### Change in volume per atom, maximum gap near the Fermi level and distance to the site's neighbours of point defects in crystals that contain oxygen

Calculated values of change in volume per atom, maximum gap near the Fermi level and distance to the site's neighbours are reported here for 14 point defects in crystals that contain oxygen. They were obtained with VASP at the PBEsol level.

| crystal | crystal structure | defect | change in volume (%) | max. gap near the Fermi level (eV) | mean distance to neighbours (Å) |
|---|---|---|---|---|---|
| Cu2O | Pn-3m | N-doped, cell of 24 atoms | −0.4 | 0.6 | 1.7922 |
| MgCdO2 | P-4m2 | Al-doped, cell of 32 atoms | −0.7 | 0.9 | 1.8032 |
| Ga2O3 | C2/m | 25% Hg | 7.4 | 1.0 | 2.1607 |
| MgZnO2 | P-6m2 | Ga-doped, cell of 32 atoms | 1.2 | 1.0 | 1.9889 |
| MgZn2O3 | R3 | Ga-doped, cell of 24 atoms | 1.1 | 1.2 | 1.8912 |
| AlGaIn2O6 | R3 | Hg-doped, cell of 40 atoms | 3.7 | 1.3 | 2.2620 |
| TiGeO4 | Cmmm | 25% In | 4.5 | 1.5 | 2.1130 |
| MgZn3O4 | Amm2 | Bi-doped, cell of 32 atoms | 3.2 | 1.6 | 2.2431 |
| HfTi3O8 | P2/m | 6.25% Cl | 5.3 | 1.8 | 2.3653 |
| SnSiO4 | Cmmm | Zr-doped, +2% biaxial strain in the (001) plane, cell of 24 atoms | 0.1 | 2.2 | 2.0689 |
| MgAl2O4 | R3m | 12.5% Ge | 2.9 | 2.6 | 2.0586 |
| LiTaO3 | R3c | 25% Ga | −0.8 | 3.8 | 1.9731 |
| ZrHfO4 | Pban | In-doped, cell of 24 atoms | 1.7 | 3.9 | 2.1077 |
| SiO2 | C2 | N-doped, cell of 36 atoms | 0.7 | 4.2 | 1.6776 |

The distance to the site's neighbours ranges from 1.6776 Å for N-doped SiO2 to 2.3653 Å for HfTi3O8 with 6.25% Cl. On the whole, the change in volume per atom tends to be larger where the distance to the site's neighbours is larger. LiTaO3 with 25% Ga and N-doped SiO2 provide a counterexample. The distance to the site's neighbours of LiTaO3 with 25% Ga is larger (1.9731 Å against 1.6776 Å), but the change in volume per atom of LiTaO3 with 25% Ga is smaller (−0.8 % against 0.7 %).